This table contains 6 crystals that contain nitrogen. Their elastic constant C11, minimum optical phonon frequency, estimated Vickers hardness and transverse speed of sound were computed with PET-OMat-S in UPET 0.3.1.

| crystal | structure | C11 (GPa) | min. optical phonon at Γ (cm⁻¹) | estimated Vickers hardness (GPa) | transverse speed of sound (km/s) |
|---|---|---|---|---|---|
| In5As4N | I-4m2 | 98.89 | 39.97 | 4.1 | 2.21 |
| Ga2InN3 | P3m1 | 267.11 | 89.65 | 12.6 | 3.66 |
| Si3Sn3N8 | R3 | 270.47 | 112.95 | 12.2 | 3.91 |
| Al5In2N7 | I-4m2 | 320.10 | 84.04 | 14.1 | 4.52 |
| Al5B2N7 | R3m | 326.11 | 101.82 | 15.2 | 5.58 |
| Al5GaN6 | R3 | 367.94 | 197.83 | 18.2 | 5.72 |

The minimum optical phonon frequency ranges from 39.97 cm⁻¹ for In5As4N to 197.83 cm⁻¹ for Al5GaN6. In most cases, the elastic constant C11 is higher where the minimum optical phonon frequency is higher. The tendency is not followed by Ga2InN3 and Al5In2N7. Although the minimum optical phonon frequency of Ga2InN3 is higher (89.65 cm⁻¹ against 84.04 cm⁻¹), its elastic constant C11 is lower than that of Al5In2N7 (267.11 GPa against 320.10 GPa). For the 3 crystals that contain indium, the mean minimum optical phonon frequency amounts to 71.22 cm⁻¹. For all others it is 137.53 cm⁻¹.